For 10 crystals of four elements, the median optical transition energy and onset of strong absorption given below were calculated with r2SCAN (shifted to the HSE06 gap) using VASP.

| crystal | median optical transition energy (eV) | onset of absorption above 10 per μm (eV) |
|---|---|---|
| CdCu2GeSe4 (I-42m) | 4.524 | 1.877 |
| Li2TaBiO6 (R3) | 7.524 | 3.572 |
| CaAg2SiS4 (I222) | 6.673 | 3.400 |
| Ba2HfTiO6 (P4/mmm) | 9.374 | 4.383 |
| ZnBeSn2As4 (I-42m) | 4.217 | 2.096 |
| Ba3AsPS8 (P3m1) | 7.526 | 4.103 |
| ScAl2Ag3O6 (C2/m) | 6.630 | 4.131 |
| ZnCu2GeS4 (I-42m) | 6.394 | 2.541 |
| CaTa2Bi2O9 (I4/mmm) | 7.965 | 4.977 |
| MgAg2GeSe4 (I-4) | 5.667 | 2.501 |

Of all entries, the highest median optical transition energy belongs to Ba2HfTiO6 (9.374 eV) and the lowest median optical transition energy to ZnBeSn2As4 (4.217 eV). In most pairs of crystals, the one whose median optical transition energy is higher also has the higher onset of strong absorption.

Li2TaBiO6 has a higher median optical transition energy than ScAl2Ag3O6 (7.524 eV against 6.630 eV), yet its onset of strong absorption is lower, at 3.572 eV against 4.131 eV. The 4 crystals that contain oxygen have a mean median optical transition energy of 7.873 eV. For the others, the mean is 5.833 eV.